# Maximum zone-centre phonon frequency without LO shift and Drude plasma energy across crystals of two elements

Calculations with PBEsol in the unnamed code gave the maximum zone-centre phonon frequency without LO shift and Drude plasma energy listed here. The table holds 12 crystals of two elements. Mean atomic mass comes from the formula alone. No calculation is needed.

```
crystal	structure	mean atomic mass (u)	max. phonon at Γ, no LO shift (cm⁻¹)	Drude plasma energy (eV)
Ta3Nb	P4/mmm	158.9	195	8.785
NbW2	CdI2 type	153.5	240	7.768
CuMo	P4/mmm	79.7	258	7.631
NiRu	R-3m	79.9	248	7.551
PtRu2	Immm	132.4	213	7.018
AgW3	Cu3Au type	164.8	214	6.476
TaSi2	I4/mmm	79.0	350	5.666
TaAg3	Cu3Au type	126.1	140	4.448
NbZn2	cubic Laves	74.6	337	3.662
Ti2Zn	P6_3/mmc	53.7	260	3.544
Sc2Al	P6_3/mmc	39.0	307	3.081
CaSi	Cmcm	34.1	382	3.034
```

Ta3Nb has the highest Drude plasma energy, at 8.785 eV. CaSi has the lowest, at 3.034 eV. Crystals with a higher Drude plasma energy mostly have a higher mean atomic mass as well. The tendency does not hold for CuMo and AgW3. The Drude plasma energy is 7.631 eV for CuMo and 6.476 eV for AgW3. The mean atomic mass is 79.7 u for CuMo and 164.8 u for AgW3, so lower for CuMo. The Drude plasma energy of NbW2 is 7.768 eV. For CuMo, it is 7.631 eV, nearly the same. But the mean atomic mass values are 153.5 u and 79.7 u.